Computed maximum shift of a host atom and outward shift of the neighbours for point defects in crystals that contain indium

Here we summarize PBEsol calculations in the unnamed plane-wave code of the maximum shift of a host atom and outward shift of the neighbours for 14 point defects in crystals that contain indium.

```
crystal	crystal structure	defect	max. shift of a host atom (Å)	mean outward shift of neighbours (Å)
GaInAs2	P3m1	In vacancy (site 1 of 3), cell of 47 atoms	0.436	-0.39
GaInBiAs	R3m	Bi-on-As antisite, cell of 28 atoms	0.225	0.20
YInN2	P4/mmm	Y-on-In antisite, cell of 32 atoms	0.043	0.00
GaIn	CsCl type	In vacancy, cell of 31 atoms	1.256	-0.61
GaIn2As3	Imm2	In-on-Ga antisite, cell of 30 atoms	0.150	0.14
In4SbAs2P	P3m1	Sb-on-As antisite (site 1 of 2), cell of 32 atoms	0.138	0.12
AlGaIn2As2P2	Cm	P vacancy (next to 1 Al, 2 Ga and 1 In), cell of 31 atoms	0.828	-0.09
GaInSb2	Cm	Ga vacancy, cell of 35 atoms	0.782	-0.17
Ba2In2O5	Ima2	In vacancy (4-fold site), cell of 35 atoms	1.317	0.47
Ga4InCu3O8	Pmm2	O vacancy (site 2 of 4), cell of 31 atoms	0.173	-0.05
ScInN2	Pmn2_1	In-on-Sc antisite, cell of 32 atoms	0.090	0.07
MgGaInO4	R3m	Mg vacancy, cell of 27 atoms	0.158	0.13
In4CuAg	I422	In-on-Cu antisite, cell of 24 atoms	0.143	0.13
Ca3InO	Pm-3m	O vacancy, cell of 34 atoms	0.124	0.12
```

In this table, the In vacancy in Ba2In2O5 has the largest outward shift of the neighbours, at 0.47 Å, and the In vacancy in GaIn the smallest, at -0.61 Å. Sorting the crystals by outward shift of the neighbours does not put them in any recognizable order of maximum shift of a host atom. Crystals that contain gallium, 8 in this table, average -0.10 Å in outward shift of the neighbours, while the others average 0.15 Å.